Properties of crystals that contain selenium: volume per atom, formation energy and band gap

Listed here are 8 crystals that contain selenium with their volume per atom, formation energy and band gap. The values were calculated with r2SCAN+rVV10, using the unnamed plane-wave code.

```
crystal     structure  volume per atom (Å³)  formation energy (eV/atom)  band gap (eV)
Ge4TeSe2S          Cm                24.305                       -0.17            1.0
Pb2TeSe          Pmmm                31.579                       -0.57            0.6
ZnSnSeS        Pmc2_1                26.974                       -0.54            0.5
MgSnSe2        P4/nmm                28.850                       -0.68            0.5
PtSnSe4          Imma                24.912                       -0.45            0.4
Zn6Se5S          C2/m                18.118                       -0.57            0.0
NiSe2        P6_3/mmc                18.997                       -0.15            0.0
Mg2ZnCdSe4     P4/mmm                20.595                       -1.01            0.0
```

- Of the crystals listed, Pb2TeSe has the largest volume per atom, at 31.579 Å³, and Zn6Se5S the smallest, at 18.118 Å³.
- There is a general tendency for the band gap to be larger in crystals with a larger volume per atom.
- One exception is MgSnSe2: its volume per atom of 28.850 Å³ is larger than the 24.305 Å³ of Ge4TeSe2S, but its band gap, 0.5 eV, is smaller than that of Ge4TeSe2S, 1.0 eV.
- The 3 crystals that contain tin have a mean volume per atom of 26.912 Å³, against 22.719 Å³ for the others.